This table gives density of states near the Fermi level and work function for 7 films with (100) faces. Calculations done in VASP at the SOGGA level. Crystal structures: relaxed with r2SCAN first. The values here were calculated on those.

| crystal | crystal structure | film | DOS within 0.2 eV of the Fermi level (states/eV per atom) | work function (eV) |
|---|---|---|---|---|
| Ni2PtRu3(100) | Pmma | 7.4 Å | 1.71 | 5.121 |
| ThPt2B2C(100) | I4/mmm | 7.6 Å | 0.72 | 4.432 |
| Ti2MoGe2(100) | P4/mbm | 13.2 Å | 0.72 | 4.240 |
| InSnBi(100) | I4mm | 3.6 Å | 0.60 | 3.962 |
| Nb8Au(100) | I4/mmm | 19.3 Å | 1.08 | 3.833 |
| Cu3SbTe4(100) | I-42m | 15.1 Å | 0.54 | 4.862 |
| V8N(100) | P4_2/mnm | 17.2 Å | 1.07 | 4.673 |

Density of states near the Fermi level shows no clear dependence on work function in these rows. Ni2PtRu3(100) has the highest density of states near the Fermi level in the table, 1.71 states/eV per atom. Cu3SbTe4(100) has the lowest, 0.54 states/eV per atom.